We calculated the electron affinity and ionisation energy of 7 films with (110) faces with PBE, using GPAW 26.7.0. The results are listed below.

| crystal | crystal structure | film | electron affinity (eV) | ionisation energy (eV) |
|---|---|---|---|---|
| C(110) | diamond | 5.1 Å, H-capped | 1.15 | 3.505 |
| SrS(110) | rock salt | 8.5 Å | 1.99 | 4.212 |
| Sn(110) | diamond | 11.8 Å, H-capped | 4.45 | 4.547 |
| PbSnS2(110) | Pmc2_1 | 8.9 Å | 3.39 | 4.693 |
| Hg3Te2S(110) | – | 14 Å, S at the surface | 5.20 | 5.237 |
| NaCl(110) | – | 8 Å, Na at the surface | 2.04 | 6.359 |
| LiCl(110) | rock salt | 7.2 Å | 1.71 | 6.873 |

Knowing the electron affinity of a crystal in this table tells little about its ionisation energy. The ionisation energy ranges from 3.505 eV for C(110) to 6.873 eV for LiCl(110).